The table gives band gap, birefringence and refractive index for 7 crystals that contain iodine, calculated with PBE+D3(BJ) in Quantum ESPRESSO.

| crystal | structure | band gap (eV) | birefringence, extraordinary less ordinary index | long-wavelength refractive index |
|---|---|---|---|---|
| CaI2 | P6_3mc | 3.4 | -0.0704 | 2.0 |
| SbI3 | R-3 | 2.0 | -0.3244 | 2.8 |
| NaI | P6_3/mmc | 3.6 | 0.0734 | 1.7 |
| BaI2 | CdI2 type | 3.5 | -0.0846 | 1.9 |
| BiI3 | P-31m | 2.2 | -0.3334 | 2.6 |
| SrHI | P4/nmm | 3.1 | 0.0218 | 2.1 |
| MgI2 | CdI2 type | 3.5 | -0.1182 | 2.1 |

Broadly, refractive index falls as band gap rises. An exception is MgI2. Its band gap, 3.5 eV, is larger than that of CaI2, 3.4 eV, but its refractive index, 2.1, is higher than the 2.0 of CaI2.